Drude plasma energy, c-axis product of resistivity and mean free path and mean nearest-neighbour distance of crystals that contain rhodium

The numbers below are calculated, not measured. They give Drude plasma energy, c-axis product of resistivity and mean free path and mean nearest-neighbour distance for 9 crystals that contain rhodium, from PBE runs in VASP 6.6.1.

| crystal | structure | Drude plasma energy (eV) | c-axis product of resistivity and mean free path (×10⁻¹⁶ Ω m²) | mean nearest-neighbour distance (Å) |
|---|---|---|---|---|
| PdRh | P4/mmm | 7.43 | 3.930 | 2.744 |
| NbRh | P4/mmm | 7.47 | 5.654 | 2.800 |
| NiRh | P4/nmm | 5.77 | 5.957 | 2.538 |
| Co3Rh | P-6m2 | 5.94 | 6.874 | 2.499 |
| Co2NiRh | R-3m | 6.37 | 7.195 | 2.515 |
| RhO2 | rutile | 3.58 | 12.126 | 1.965 |
| CaRh2P2 | I4/mmm | 2.77 | 13.991 | 2.479 |
| SrRh2P2 | I4/mmm | 4.21 | 16.431 | 2.544 |
| AgRh | P4/nmm | 4.67 | 17.860 | 2.705 |

For Drude plasma energy, NbRh is at the top with 7.47 eV. CaRh2P2 is at the bottom with 2.77 eV. C-axis product of resistivity and mean free path and Drude plasma energy tend to go opposite ways. Where the c-axis product of resistivity and mean free path is larger, the Drude plasma energy is usually lower.

Co2NiRh and NiRh go against this. Co2NiRh has the larger c-axis product of resistivity and mean free path of the two (7.195 ×10⁻¹⁶ Ω m² against 5.957 ×10⁻¹⁶ Ω m²), but its Drude plasma energy is higher: 6.37 eV against 5.77 eV. There is a further exception in AgRh and RhO2. AgRh has the larger c-axis product of resistivity and mean free path (17.860 ×10⁻¹⁶ Ω m² against 12.126 ×10⁻¹⁶ Ω m²), but its Drude plasma energy of 4.67 eV is higher than the 3.58 eV of RhO2.